### Density of states near the Fermi level and work function for a set of films with (100) faces

The table lists the density of states near the Fermi level and work function of 17 films with (100) faces, all calculated with LDA in VASP. The calculations used structures previously relaxed with PBEsol.

```
crystal          crystal structure                     film  DOS within 0.2 eV of the Fermi level (states/eV per atom)  work function (eV)
GaSb(100)                    I-4m2                   16.4 Å                                                       0.40                 4.4
Ti2CN(100)                    Pmmn                    9.0 Å                                                       0.43                 4.0
Ti2Si3Ge(100)                   C2                    6.3 Å                                                       0.67                 4.5
CoW2B2(100)                   Immm                    7.9 Å                                                       0.64                 5.0
RuO2(100)                   rutile                   11.2 Å                                                       0.59                 6.0
Nb3WC2(100)                      –   11 Å, W at the surface                                                       0.60                 4.4
InCu2Au2Sn(100)               I4mm                    8.0 Å                                                       0.37                 4.8
Pd2SiGe(100)                Pmn2_1                    7.0 Å                                                       0.36                 4.8
LuC2(100)                   I4/mmm                    8.8 Å                                                       0.31                 3.8
CoNiCuRu(100)                I-4m2                    7.1 Å                                                       1.63                 5.3
TiSi2(100)                    Fddd                    4.8 Å                                                       0.64                 4.2
ZrTiSi3Ge(100)                  C2                    8.7 Å                                                       0.48                 4.2
MnGaNi2(100)                I4/mmm                    5.6 Å                                                       0.72                 4.7
IrWO4(100)                 P-42_1m                    6.9 Å                                                       0.37                 5.5
ReMo2(100)                    Fmmm                    7.8 Å                                                       1.16                 4.4
WSiGe(100)                    I4mm                    8.1 Å                                                       0.55                 5.1
Ni2Ir3W5(100)                    –  11 Å, Ni at the surface                                                       0.78                 4.9
```

Of the crystals in the table, RuO2(100) had the largest work function, at 6.0 eV, and LuC2(100) the smallest, at 3.8 eV. In this set of crystals, the density of states near the Fermi level gave no clear indication of the work function. Similar densities of states near the Fermi level did not mean similar work functions. RuO2(100) and Nb3WC2(100) had densities of states near the Fermi level of 0.59 states/eV per atom and 0.60 states/eV per atom but work functions of 6.0 eV and 4.4 eV.